# Crystals that contain sodium compared by mean nearest-neighbour distance, formation energy and effective hole mass

Below are the mean nearest-neighbour distance, formation energy and effective hole mass of 7 crystals that contain sodium. They come from r2SCAN calculations in VASP 6.6.1.

| crystal | structure | mean nearest-neighbour distance (Å) | formation energy (eV/atom) | hole mass (mₑ) |
|---|---|---|---|---|
| NaIn3Sb2Te2 | P-4m2 | 2.86 | -0.4846 | 0.19 |
| Na3Sb | Fm-3m | 3.23 | -0.5545 | 0.29 |
| Na3Sb | P6_3/mmc | 3.12 | -0.5762 | 0.35 |
| NaYS2 | R-3m | 2.79 | -2.1671 | 0.60 |
| Na2TaNbS6 | R3 | 2.39 | -1.1112 | 0.98 |
| Na3AsSe3 | R3c | 2.63 | -0.9496 | 1.27 |
| CsRb6Na5O12 | Pmm2 | 2.08 | -1.1135 | 4.44 |

A trend links the two properties. When the formation energy is higher, the effective hole mass is usually smaller. Compare Na3AsSe3 with NaYS2. The formation energy of Na3AsSe3 is higher, at -0.9496 eV/atom against -2.1671 eV/atom. But its effective hole mass is larger, at 1.27 mₑ against 0.60 mₑ. Na2TaNbS6 and CsRb6Na5O12 have nearly the same formation energy, -1.1112 eV/atom and -1.1135 eV/atom. Their effective hole masses differ clearly: 0.98 mₑ and 4.44 mₑ. The mean formation energy is -0.5384 eV/atom among the 3 crystals that contain antimony and -1.3354 eV/atom among the remaining ones.